### Calculation record: distance to the site's neighbours, change in volume per atom and substitution energy of point defects in crystals that contain hafnium

Listed below are 12 point defects in crystals that contain hafnium with their distance to the site's neighbours, change in volume per atom and substitution energy, calculated in the unnamed plane-wave code at the PBE level.

| crystal | crystal structure | defect | mean distance to neighbours (Å) | change in volume (%) | substitution energy (eV) |
|---|---|---|---|---|---|
| MgHfSi2O7 | C2 | Al-doped, cell of 33 atoms | 1.79 | 1.3 | 2.24 |
| HfSiO4 | I4_1/amd | As-doped, cell of 36 atoms | 2.14 | 5.0 | 9.30 |
| HfGeO4 | I4_1/a | Sc-doped, cell of 24 atoms | 2.24 | 0.3 | 2.61 |
| HfWN2 | P-6m2 | C-doped, cell of 36 atoms | 2.25 | 0.2 | 0.42 |
| HfN | rock salt | Sc-doped, cell of 54 atoms | 2.27 | -0.1 | -0.89 |
| Zr7HfN8 | C2/m | Nb-doped, cell of 32 atoms | 2.30 | -0.7 | 1.45 |
| Ba2HfPbO6 | P4/mmm | F-doped, cell of 40 atoms | 2.30 | 2.1 | -1.28 |
| HfMoC2 | P-3m1 | Na-doped, cell of 36 atoms | 2.44 | -0.4 | 3.50 |
| HfSeS | R3m | P-doped, cell of 24 atoms | 2.60 | -1.2 | 2.17 |
| HfTiSbP | P6_3mc | As-doped, cell of 32 atoms | 2.61 | 0.8 | 0.76 |
| HfSi | Pnma | Nb-doped, cell of 32 atoms | 2.73 | -0.7 | 0.49 |
| HfPtSi | Pnma | Ti-doped, cell of 24 atoms | 3.03 | -0.9 | 0.32 |

Ordering the crystals by change in volume per atom shows that the distance to the site's neighbours is generally smaller where the change in volume per atom is larger. Compared with Nb-doped Zr7HfN8, As-doped HfTiSbP has a larger change in volume per atom (0.8 % against -0.7 %) but a distance to the site's neighbours that is larger (2.61 Å against 2.30 Å). This pair runs against the tendency. Defect energies are given for neutral defects, with atoms exchanged with the pure elements.